Table of entropy at 298 K, density and elastic constant C11 for crystals that contain tantalum

We calculated the entropy at 298 K, density and elastic constant C11 of 11 crystals that contain tantalum with PET-OMAD-S. The calculations were run in UPET 0.3.1, and the results are collected in the table below.

| crystal | entropy at 298 K (J/(K·mol of atoms)) | density (g/cm³) | C11 (GPa) |
|---|---|---|---|
| YTaO4 (I4_1/amd) | 24 | 6.396 | 243 |
| TaNb2N3 (R32) | 16 | 10.613 | 528 |
| TaNbC2 (P4/mmm) | 22 | 11.261 | 471 |
| ZrTa2C3 (I4/mmm) | 20 | 11.837 | 471 |
| TaSiBi (P4/nmm) | 33 | 12.044 | 187 |
| TaRuN (P4/nmm) | 25 | 13.938 | 511 |
| Ta3Ga2 (P4/mbm) | 34 | 13.990 | 305 |
| TaRu3 (Cu3Au type) | 33 | 14.072 | 399 |
| Ta3B2 (P4/mbm) | 23 | 15.135 | 473 |
| TaN (I4_1md) | 19 | 15.186 | 607 |
| TaW (Fd-3m) | 36 | 18.340 | 319 |

The highest entropy at 298 K in the table belongs to TaW (36 J/(K·mol of atoms)). The lowest entropy at 298 K belongs to TaNb2N3 (16 J/(K·mol of atoms)). As a rule, crystals with a higher entropy at 298 K have a lower elastic constant C11, though the tendency is not strict.

One exception is TaRuN. Its entropy at 298 K is higher than that of TaNbC2 (25 J/(K·mol of atoms) against 22 J/(K·mol of atoms)), yet its elastic constant C11 is higher (511 GPa against 471 GPa). A mean entropy at 298 K of 20 J/(K·mol of atoms) is found for the 3 crystals that contain nitrogen, against 28 J/(K·mol of atoms) for all other crystals in the table.